## Summary of densities of states near the Fermi level for crystals that contain aluminium

For 12 crystals that contain aluminium, the densities of states near the Fermi level were calculated with LDA in VASP. The results are given in the following table. The geometries were taken from an earlier relaxation with PBEsol. It should be kept in mind that the mean atomic mass follows from the composition and was not calculated.

```
crystal,structure,mean atomic mass (u),DOS within 0.2 eV of the Fermi level (states/eV per atom)
AlIr7,I4/mmm,171.57,0.774
Al4CoPt3,R3,94.01,0.583
AlCoPt,I4mm,93.67,0.985
Zr3Al,Cu3Au type,75.16,0.725
AlCu6Sn,Pmm2,65.87,0.274
Sc2Al3Pd3,P-4m2,61.26,0.742
AlCu6Ge,Pmm2,60.11,0.275
AlCu6Si,Pmm2,54.54,0.262
Al2NiCu,P4/mmm,44.05,0.220
Al4Co,Ccce,33.37,0.663
Al4Co,I4/m,33.37,0.484
AlB2PN2,Imm2,17.93,0.098
```

The density of states near the Fermi level ranges from 0.098 states/eV per atom for AlB2PN2 to 0.985 states/eV per atom for AlCoPt. As a rule, though not without exceptions, the crystals with the higher density of states near the Fermi level are also those with the higher mean atomic mass. One exception is Al4Co (Ccce), compared with AlCu6Sn. Although the density of states near the Fermi level of Al4Co (Ccce) is higher (0.663 states/eV per atom against 0.274 states/eV per atom), its mean atomic mass (33.37 u) is lower than that of AlCu6Sn (65.87 u). A second exception is given by Sc2Al3Pd3 and Al4CoPt3. Of the two, the higher density of states near the Fermi level belongs to Sc2Al3Pd3 (0.742 states/eV per atom, against 0.583 states/eV per atom for Al4CoPt3), while its mean atomic mass of 61.26 u is nonetheless lower than the 94.01 u of Al4CoPt3. A mean density of states near the Fermi level of 0.258 states/eV per atom is obtained for the 4 crystals that contain copper, against 0.632 states/eV per atom for all others.